Numerical experiment: density of states near the Fermi level, c-axis Drude plasma energy and basal-plane product of resistivity and mean free path of crystals of space group I4/mmm

The following table gives the density of states near the Fermi level, c-axis Drude plasma energy and basal-plane product of resistivity and mean free path of 8 crystals of space group I4/mmm. The values are results of PBEsol calculations carried out in VASP.

```json
[
  {"crystal": "TaNb2", "DOS within 0.2 eV of the Fermi level (states/eV per atom)": 1.346, "c-axis Drude plasma energy (eV)": 7.831, "basal-plane product of resistivity and mean free path (×10⁻¹⁶ Ω m²)": 4.238},
  {"crystal": "Ti2InCu", "DOS within 0.2 eV of the Fermi level (states/eV per atom)": 1.242, "c-axis Drude plasma energy (eV)": 4.114, "basal-plane product of resistivity and mean free path (×10⁻¹⁶ Ω m²)": 5.565},
  {"crystal": "CuPt2", "DOS within 0.2 eV of the Fermi level (states/eV per atom)": 1.206, "c-axis Drude plasma energy (eV)": 5.314, "basal-plane product of resistivity and mean free path (×10⁻¹⁶ Ω m²)": 5.042},
  {"crystal": "CoCu3", "DOS within 0.2 eV of the Fermi level (states/eV per atom)": 1.202, "c-axis Drude plasma energy (eV)": 5.823, "basal-plane product of resistivity and mean free path (×10⁻¹⁶ Ω m²)": 8.616},
  {"crystal": "Ti2AlPt", "DOS within 0.2 eV of the Fermi level (states/eV per atom)": 1.195, "c-axis Drude plasma energy (eV)": 4.504, "basal-plane product of resistivity and mean free path (×10⁻¹⁶ Ω m²)": 5.674},
  {"crystal": "Hf2Hg", "DOS within 0.2 eV of the Fermi level (states/eV per atom)": 0.792, "c-axis Drude plasma energy (eV)": 3.724, "basal-plane product of resistivity and mean free path (×10⁻¹⁶ Ω m²)": 11.473},
  {"crystal": "SrNi2As2", "DOS within 0.2 eV of the Fermi level (states/eV per atom)": 0.534, "c-axis Drude plasma energy (eV)": 5.111, "basal-plane product of resistivity and mean free path (×10⁻¹⁶ Ω m²)": 13.869},
  {"crystal": "HfTa2C3", "DOS within 0.2 eV of the Fermi level (states/eV per atom)": 0.286, "c-axis Drude plasma energy (eV)": 7.029, "basal-plane product of resistivity and mean free path (×10⁻¹⁶ Ω m²)": 9.366}
]
```

The density of states near the Fermi level ranges from 0.286 states/eV per atom for HfTa2C3 to 1.346 states/eV per atom for TaNb2. The density of states near the Fermi level and the basal-plane product of resistivity and mean free path broadly run against each other: crystals whose density of states near the Fermi level is higher mostly have a smaller basal-plane product of resistivity and mean free path.

Ti2InCu and CuPt2 do not fit the pattern. With 1.242 states/eV per atom, Ti2InCu has a higher density of states near the Fermi level than CuPt2 with 1.206 states/eV per atom, yet the basal-plane product of resistivity and mean free path of Ti2InCu (5.565 ×10⁻¹⁶ Ω m²) is larger than that of CuPt2 (5.042 ×10⁻¹⁶ Ω m²). For the 3 crystals that contain copper, the mean density of states near the Fermi level comes to 1.217 states/eV per atom. The remaining crystals average 0.831 states/eV per atom.